## Calculated maximum zone-centre phonon frequency without LO shift, density, band gap and minimum optical phonon frequency across crystals that contain bromine

The table below lists the maximum zone-centre phonon frequency without LO shift, density, band gap and minimum optical phonon frequency of 18 crystals that contain bromine, all calculated with r2SCAN in the unnamed code.

| crystal | structure | max. phonon at Γ, no LO shift (cm⁻¹) | density (g/cm³) | band gap (eV) | min. optical phonon at Γ (cm⁻¹) |
|---|---|---|---|---|---|
| La5Pb3Br | P6_3/mcm | 161.0 | 7.91 | 0.00 | 38.29 |
| Cu3IBr2 | P-3m1 | 136.5 | 6.41 | 0.28 | -47.72 |
| Ag3Br2Cl | P-3m1 | 168.3 | 6.19 | 1.31 | 37.31 |
| Ni2AsBr | P-4m2 | 327.9 | 6.11 | 0.00 | 100.12 |
| PaBr4 | I4_1/amd | 198.2 | 5.69 | 0.64 | 14.60 |
| CuAgBr2 | P3m1 | 168.8 | 5.30 | 0.74 | 20.13 |
| InP2BrO4 | P4/mmm | 606.2 | 5.09 | 0.00 | -461.74 |
| PdSnBr6 | R-3 | 170.3 | 5.06 | 0.00 | 49.35 |
| Ag2SeBr6 | Fm-3m | 226.9 | 5.02 | 1.48 | -81.91 |
| CsRbPb2Br6 | Pmn2_1 | 149.7 | 4.96 | 3.25 | 19.18 |
| LiCuIBr | P3m1 | 289.8 | 4.31 | 2.21 | 39.92 |
| CsVBr3 | P6_3/mmc | 272.2 | 4.31 | 1.73 | 33.25 |
| Cd3Br2Cl2F2 | Fmmm | 501.4 | 3.92 | 2.95 | -26.64 |
| Cs2IBr | R-3m | 72.2 | 3.65 | 4.46 | 45.87 |
| LiCuBrCl | P3m1 | 367.6 | 3.59 | 1.70 | 37.89 |
| Na3CuBr4 | P-43m | 184.8 | 3.00 | 2.15 | 34.18 |
| Mg2BrCl3 | P-6m2 | 340.6 | 2.43 | 3.58 | 53.79 |
| Li2BrCl | P3m1 | 371.1 | 2.36 | 5.81 | 60.40 |

Compare Cs2IBr and LiCuBrCl: almost equal in density (3.65 g/cm³ and 3.59 g/cm³), they part ways in band gap (4.46 eV and 1.70 eV). The table shows an opposing tendency: a higher density usually goes with a smaller band gap. Compare Ag3Br2Cl with PdSnBr6. The density is higher for Ag3Br2Cl, 6.19 g/cm³ against 5.06 g/cm³, and still the band gap of Ag3Br2Cl is larger: 1.31 eV against 0.00 eV. Split the table in two: 5 crystals contain chlorine and average a band gap of 3.07 eV, and the remaining ones average 1.30 eV. A minus sign in front of a phonon frequency marks it as imaginary. Whenever such a value appears, the structure is not stable in the form given here. Such calculations cannot tell whether all of these crystals can be made. A few of them exist only on paper.